**Maximum atomic spin moment and gap between filled and empty levels for point defects in crystals that contain sodium**

Below are 12 point defects in crystals that contain sodium with their maximum atomic spin moment and gap between filled and empty levels. Each value was computed in VASP at the mBJ level. The crystal structures were relaxed beforehand with r2SCAN.

\begin{tabular}{lrrrr}
\hline
crystal & crystal structure & defect & max. spin moment of an atom (μB) & gap between filled and empty levels (eV) \\
\hline
Na3Sb & P6\_3/mmc & Sb vacancy, cell of 23 atoms & 0.019 & 0.0 \\
NaH & rock salt & Na vacancy, cell of 53 atoms & 0.067 & 0.0 \\
NaAlI4 & Pnma & I vacancy (site 1 of 3), cell of 23 atoms & 0.193 & 2.8 \\
Na3AsSe3 & R3c & Sn-doped, cell of 28 atoms & 0.319 & 0.8 \\
Na2MgC2O6 & R-3 & B-doped, cell of 44 atoms & 0.343 & 1.6 \\
NaSi2N3 & Cmc2\_1 & 16.7\% Cd & 0.354 & 0.5 \\
NaO & P-62m & P-doped, cell of 36 atoms & 0.366 & 0.0 \\
NaNO3 & R-3c & 16.7\% F & 0.394 & 3.1 \\
KNa3I4 & Pm-3m & Te-doped, cell of 32 atoms & 0.465 & 0.0 \\
NaReO4 & I4\_1/a & 12.5\% N & 0.572 & 2.2 \\
NaCrS2 & R-3m & Cr vacancy, cell of 27 atoms & 2.718 & 0.0 \\
NaCrSe2 & R-3m & Cd-doped, cell of 28 atoms & 3.002 & 0.2 \\
\hline
\end{tabular}

The 4 crystals that contain oxygen have a mean gap between filled and empty levels of 1.7 eV. The rest average 0.5 eV. No clear trend links the gap between filled and empty levels to the maximum atomic spin moment here.